Take 7 crystals of space group Pmm2. Their maximum zone-centre phonon frequency without LO shift, mean nearest-neighbour distance and minimum optical phonon frequency, as listed below, were obtained from PET-OMat-S calculations in UPET.

```
crystal      max. phonon at Γ, no LO shift (cm⁻¹)  mean nearest-neighbour distance (Å)  min. optical phonon at Γ (cm⁻¹)
ZrTiV2N4                                    591.0                               2.0902                           -173.7
Ga3InSbN3                                   584.9                               2.1346                             59.0
Si5Ge3                                      478.6                               2.3994                             83.1
Mg3Al2Pd3                                   343.6                               2.7409                             57.7
Ni5PdSn2                                    246.3                               2.5919                             89.5
MnFePdPt                                    225.1                               2.6942                             98.2
Fe2CoPt2Ir3                                 214.4                               2.6377                             87.2
```

Put the maximum zone-centre phonon frequency without LO shift next to the mean nearest-neighbour distance. Where the maximum zone-centre phonon frequency without LO shift is higher, the mean nearest-neighbour distance is mostly smaller. Mg3Al2Pd3 and Fe2CoPt2Ir3 break the pattern. The maximum zone-centre phonon frequency without LO shift of Mg3Al2Pd3 is higher: 343.6 cm⁻¹ against 214.4 cm⁻¹. But its mean nearest-neighbour distance is larger: 2.7409 Å against 2.6377 Å. Mg3Al2Pd3 has the largest mean nearest-neighbour distance here, 2.7409 Å. ZrTiV2N4 has the smallest, 2.0902 Å. If you see a negative phonon frequency below, read it as imaginary. Imaginary frequencies mean the structure is not stable. It would not stay in this form.